For 10 crystals that contain magnesium, the densities of states near the Fermi level were computed with PBE using FLEUR, and the results are collected in the following table. These calculations start from structures relaxed with a different method, PBEsol. The mean atomic mass listed for each crystal is fixed by its formula rather than computed.

```
crystal                DOS within 0.2 eV of the Fermi level (states/eV per atom)  mean atomic mass (u)
BaMgAsCl (P4/nmm)                                                          0.159                    68
LiMgSb (P4/nmm)                                                            0.180                    51
MgCuBi (half-Heusler)                                                      0.188                    99
MgZr2IN3 (P4/mmm)                                                          0.223                    54
Li2Mg3Au (P-3m1)                                                           0.341                    47
MgTlGe (P6_3mc)                                                            0.435                   100
LuMg2 (cubic Laves)                                                        0.916                    75
YMg2 (cubic Laves)                                                         1.105                    46
La6MgAl (P4/mmm)                                                           1.281                   111
Mg2Zr (cubic Laves)                                                        1.708                    47
```

The densities of states near the Fermi level range from 0.159 states/eV per atom for BaMgAsCl to 1.708 states/eV per atom for Mg2Zr. When the density of states near the Fermi level is compared with the mean atomic mass across the table, no systematic trend emerges.